## Point defects in crystals that contain arsenic compared by outward shift of the neighbours and defect formation energy

Here 10 point defects in crystals that contain arsenic appear with their outward shift of the neighbours and defect formation energy, each computed with MACE-MPA-0 using MACE.

| crystal | crystal structure | defect | mean outward shift of neighbours (Å) | defect formation energy (eV) |
|---|---|---|---|---|
| Ta2AsP | P-6m2 | P vacancy, cell of 35 atoms | 0.0 | 3.720 |
| AlGa3AsP3 | P3m1 | Ga vacancy (next to 3 As and 1 P), cell of 31 atoms | -0.3 | 2.732 |
| Al5As2P3 | R3m | Al-on-As antisite (site 2 of 2), cell of 30 atoms | 0.1 | 2.693 |
| B2AsP | P-4m2 | As-on-B antisite, cell of 32 atoms | 0.3 | 2.639 |
| AlGa2As3 | P3m1 | Ga vacancy (site 1 of 2), cell of 23 atoms | -0.3 | 2.626 |
| Al2GaAs2P | P3m1 | As-on-Al antisite (next to 3 As and 1 P), cell of 24 atoms | 0.1 | 1.974 |
| Al7Sb3As4 | R3m | Al vacancy (site 2 of 7), cell of 41 atoms | -0.3 | 1.775 |
| Ge3As4 | P31c | Ge vacancy (site 2 of 2), cell of 27 atoms | -0.6 | 0.619 |
| In2CdSiAs4 | I-42m | In-on-Si antisite, cell of 32 atoms | 0.2 | 0.219 |
| AlGa5As5P | Pm | Al-on-Ga antisite (site 2 of 5), cell of 24 atoms | 0.0 | -0.289 |

The Ge vacancy in Ge3As4 shows the smallest outward shift of the neighbours, -0.6 Å, and the As-on-B antisite in B2AsP the largest, 0.3 Å. Knowing the defect formation energy tells us little about the outward shift of the neighbours here. The defect formation energy barely separates the As-on-B antisite in B2AsP (2.639 eV) from the Ga vacancy in AlGa2As3 (2.626 eV), while the outward shift of the neighbours does: 0.3 Å against -0.3 Å.